Calculated maximum shift of a host atom and maximum gap near the Fermi level for magnesium interstitials

This file covers 13 magnesium interstitials. Their maximum shift of a host atom and maximum gap near the Fermi level are results of calculations with PBEsol in VASP, not measured values.

| crystal | crystal structure | defect | max. shift of a host atom (Å) | max. gap near the Fermi level (eV) |
|---|---|---|---|---|
| MgZnW2O8 | P2 | Mg interstitial, cell of 25 atoms | 0.28 | 3.269 |
| MgO | wurtzite | Mg interstitial, cell of 37 atoms | 0.41 | 3.018 |
| Mg2SiO4 | Pbam | Mg interstitial, cell of 29 atoms | 0.83 | 2.807 |
| MgSe | wurtzite | Mg interstitial, cell of 37 atoms | 0.24 | 2.043 |
| MgZnO2 | Pmc2_1 | Mg interstitial, cell of 33 atoms | 1.13 | 1.532 |
| RbMgH3 | cubic perovskite | Mg interstitial, cell of 41 atoms | 1.18 | 1.524 |
| Mg2SiSnN4 | I-4 | Mg interstitial, cell of 33 atoms | 0.52 | 1.451 |
| BaSrMgTeO6 | F-43m | Mg interstitial, cell of 41 atoms | 0.96 | 1.288 |
| MgZn3O4 | Amm2 | Mg interstitial, cell of 33 atoms | 1.35 | 1.163 |
| MgCd2SeS2 | Cm | Mg interstitial, −2.4% biaxial strain in the (11-20) plane, cell of 25 atoms | 1.74 | 0.746 |
| MgZn5O6 | P3m1 | Mg interstitial, cell of 37 atoms | 0.74 | 0.507 |
| Mg2Zn4Te3Se3 | P3m1 | Mg interstitial, cell of 37 atoms | 2.70 | 0.365 |
| MgZn2CdO4 | P3m1 | Mg interstitial, cell of 33 atoms | 1.28 | 0.359 |

Across the table, the maximum shift of a host atom mostly falls as the maximum gap near the Fermi level rises, though not in every case. The Mg interstitial in RbMgH3 and the Mg interstitial in MgZn5O6 run against the tendency: with a maximum gap near the Fermi level of 1.524 eV against 0.507 eV, the Mg interstitial in RbMgH3 has the larger maximum gap near the Fermi level, whereas its maximum shift of a host atom, 1.18 Å against 0.74 Å, is larger. Of the crystals listed, the Mg interstitial in MgZnW2O8 has the largest maximum gap near the Fermi level (3.269 eV) and the Mg interstitial in MgZn2CdO4 the smallest (0.359 eV). The Mg interstitial in Mg2Zn4Te3Se3 and the Mg interstitial in MgZn2CdO4 have nearly the same maximum gap near the Fermi level (0.365 eV and 0.359 eV) but clearly different values of the maximum shift of a host atom (2.70 Å and 1.28 Å).